For 17 crystals of space group I-4, the table gives the electronic permittivity and birefringence calculated with PBEsol in VASP 6.6.1.

| crystal | electronic relative permittivity | birefringence, extraordinary less ordinary index |
|---|---|---|
| ZrHfTi2O8 | 5.977 | −0.1952 |
| YV2GaO8 | 6.043 | −0.1899 |
| YScV2O8 | 5.636 | −0.1359 |
| Ba2SiGeN4 | 6.264 | −0.1188 |
| ZrTiGe2O8 | 5.781 | −0.0938 |
| CaAl2S4 | 5.071 | −0.0746 |
| Zr2SiGeO8 | 4.758 | −0.0370 |
| BPS4 | 6.615 | −0.0179 |
| Mg4ZrGeO8 | 3.175 | −0.0143 |
| AlNO4 | 2.742 | −0.0060 |
| Si5GeN8 | 4.880 | 0.0002 |
| BaSrMo2O8 | 3.715 | 0.0005 |
| K2BaGeO4 | 2.953 | 0.0047 |
| Ba2WTeO8 | 3.602 | 0.0082 |
| GeCO4 | 3.110 | 0.0091 |
| Sr2WMoO8 | 3.696 | 0.0130 |
| SrCaTaGaO6 | 4.574 | 0.0275 |

The highest birefringence in the table belongs to SrCaTaGaO6 (0.0275), the lowest to ZrHfTi2O8 (-0.1952). In most cases, the crystals whose birefringence is higher have a lower electronic permittivity. Not every pair follows this. For SrCaTaGaO6, the birefringence is higher than for AlNO4 (0.0275 against -0.0060), but the electronic permittivity is higher (4.574 against 2.742). Similarly, the birefringence of BPS4 (-0.0179) is higher than that of YScV2O8 (-0.1359), and yet the electronic permittivity of BPS4, 6.615, is higher than the 5.636 of YScV2O8. Averaged over the 3 crystals that contain strontium, the birefringence is 0.0137. For the rest it is -0.0615.